### Crystals of space group R3 that contain chlorine: lattice parameter a, density of states near the Fermi level and band gap

The lattice parameter a, density of states near the Fermi level and band gap of 9 crystals of space group R3 that contain chlorine were calculated with rev-vdW-DF2, using VASP 6.6.1, and are collected in the table.

| crystal | a (Å) | DOS within 0.2 eV of the Fermi level (states/eV per atom) | band gap (eV) |
|---|---|---|---|
| LiTaAuCl6 | 6.4214 | 0.63 | 0.00 |
| LiAuMoCl6 | 6.3630 | 0.55 | 0.00 |
| CoSnCl6 | 6.1917 | 0.82 | 0.00 |
| MnCrBr3Cl3 | 6.1697 | 0.65 | 0.00 |
| CrRuBr3Cl3 | 6.1403 | 0.76 | 0.00 |
| CrNiBr3Cl3 | 6.0789 | 0.78 | 0.00 |
| MnCrCl6 | 5.9622 | 0.67 | 0.00 |
| CrRuCl6 | 5.9275 | 0.80 | 0.00 |
| CrNiCl6 | 5.8806 | 0.86 | 0.00 |

The lattice parameter a ranges from 5.8806 Å for CrNiCl6 to 6.4214 Å for LiTaAuCl6. On the whole, the lattice parameter a is smaller where the density of states near the Fermi level is higher. Compare CoSnCl6 with MnCrCl6: the density of states near the Fermi level is 0.82 states/eV per atom and 0.67 states/eV per atom respectively, so CoSnCl6 has the higher density of states near the Fermi level, yet its lattice parameter a is larger (6.1917 Å against 5.9622 Å). Splitting the table, the 6 crystals that contain chromium average 6.0265 Å in lattice parameter a, while the others average 6.3254 Å.